## Silicon vacancies and their maximum gap near the Fermi level and outward shift of the neighbours

Using tblite 0.8.0 at the GFN1-xTB level, we obtain the maximum gap near the Fermi level and outward shift of the neighbours for 13 silicon vacancies. The table below summarizes them.

```
crystal,crystal structure,defect,max. gap near the Fermi level (eV),mean outward shift of neighbours (Å)
Si2Ge,I-4m2,"Si vacancy (next to 4 Ge), cell of 29 atoms",0.322,-0.139
Si5PbC6,Cm,"Si vacancy (site 4 of 5), cell of 23 atoms",0.727,0.223
SiGe,zinc blende,"Si vacancy, cell of 31 atoms",0.264,-0.099
Si5GeN8,R-3m,"Si vacancy (4-fold site), cell of 27 atoms",2.088,0.246
TiSi4C5,R3m,"Si vacancy (site 1 of 4), cell of 39 atoms",0.350,0.345
Si4Ge5Sn,Imm2,"Si vacancy (site 2 of 2), cell of 29 atoms",0.233,-0.162
SiGe2,P3m1,"Si vacancy (site 1 of 2), cell of 23 atoms",0.236,-0.120
Si3SnC4,Cm,"Si vacancy (site 3 of 3), cell of 31 atoms",2.436,0.466
Si4SnC5,R3m,"Si vacancy (site 4 of 4), cell of 39 atoms",1.165,0.296
Si2GeN4,Imma,"Si vacancy (4-fold site), cell of 27 atoms",1.930,0.365
Si7Ge8Sn,Cm,"Si vacancy (site 5 of 7), cell of 31 atoms",0.259,-0.124
Si5Ge6Sn,Cm,"Si vacancy (site 2 of 5), cell of 35 atoms",0.294,-0.089
SiC,P6_3mc,"Si vacancy (site 2 of 2), −1.5% biaxial strain in the (0001) plane, cell of 31 atoms",1.649,0.241
```

Among these crystals, the Si vacancy in Si3SnC4 has the largest maximum gap near the Fermi level, 2.436 eV, and the Si vacancy in Si4Ge5Sn the smallest, 0.233 eV. The maximum gap near the Fermi level and the outward shift of the neighbours largely move together: where the maximum gap near the Fermi level is larger, the outward shift of the neighbours is usually larger too. The Si vacancy in SiC and the Si vacancy in TiSi4C5 depart from the trend. With a maximum gap near the Fermi level of 1.649 eV, the Si vacancy in SiC exceeds the Si vacancy in TiSi4C5 (0.350 eV), yet the outward shift of the neighbours of the Si vacancy in SiC, 0.241 Å, is smaller than that of the Si vacancy in TiSi4C5, 0.345 Å. Another exception involves the Si vacancy in Si2Ge and the Si vacancy in SiGe. Although the Si vacancy in Si2Ge has the larger maximum gap near the Fermi level of the two, 0.322 eV compared with 0.264 eV, its outward shift of the neighbours (-0.139 Å) is smaller than that of the Si vacancy in SiGe (-0.099 Å).